The substitution energy, distance to the site's neighbours and density of states near the Fermi level of point defects in crystals that contain copper

I ran HSE06 calculations in the unnamed code for 14 point defects in crystals that contain copper, and the table gives the substitution energy, distance to the site's neighbours and density of states near the Fermi level that came out of them.

| crystal | crystal structure | defect | substitution energy (eV) | mean distance to neighbours (Å) | DOS within 0.4 eV of the Fermi level (states/eV per atom) |
|---|---|---|---|---|---|
| MgCu2O3 | Pmmn | C-doped, cell of 48 atoms | 6.13 | 1.98 | 0.198 |
| AlCuPt2 | P4/mmm | Si-doped, cell of 32 atoms | 1.22 | 2.68 | 0.174 |
| Al3Cu2 | P-3m1 | Ge-doped, cell of 30 atoms | 1.04 | 2.55 | 0.228 |
| CuRh2Si | Heusler | Ru-doped, cell of 32 atoms | 0.90 | 2.51 | 0.292 |
| TiAlCu2 | Heusler | Nb-doped, cell of 32 atoms | 0.86 | 2.65 | 0.347 |
| Cu3SbS4 | I-42m | Bi-doped, cell of 32 atoms | 0.76 | 2.51 | 0.088 |
| CuPt7 | Fm-3m | Au-doped, cell of 32 atoms | 0.50 | 2.78 | 0.815 |
| Cu4Pd | C2/m | Au-doped, cell of 30 atoms | 0.38 | 2.65 | 0.236 |
| Ca2CuO3 | Immm | In-doped, cell of 30 atoms | 0.32 | 2.04 | 0.111 |
| Cu2GeS3 | Imm2 | Cd-doped, cell of 30 atoms | 0.24 | 2.52 | 0.091 |
| NiCuPd4Sn2 | Pmmm | Zn-doped, cell of 32 atoms | 0.11 | 2.77 | 0.344 |
| Ti2CuSb3 | P-4m2 | As-doped, cell of 24 atoms | -0.31 | 2.73 | 0.457 |
| Cu3Ge | P6_3/mmc | Li-doped, cell of 24 atoms | -0.51 | 2.63 | 0.218 |
| CuSn | NiAs type | Ni-doped, cell of 32 atoms | -0.63 | 2.61 | 0.249 |

The largest distance to the site's neighbours in the table belongs to Au-doped CuPt7, at 2.78 Å, and the smallest to C-doped MgCu2O3, at 1.98 Å. On the whole, the density of states near the Fermi level is higher where the distance to the site's neighbours is larger, though not in every case. The tendency does not hold for Si-doped AlCuPt2 and Ru-doped CuRh2Si. The distance to the site's neighbours of Si-doped AlCuPt2 is 2.68 Å and that of Ru-doped CuRh2Si is 2.51 Å, but the density of states near the Fermi level of Si-doped AlCuPt2, 0.174 states/eV per atom, is lower than the 0.292 states/eV per atom of Ru-doped CuRh2Si. The defect energies assume that atoms are exchanged with the pure elements, and the defects carry no charge.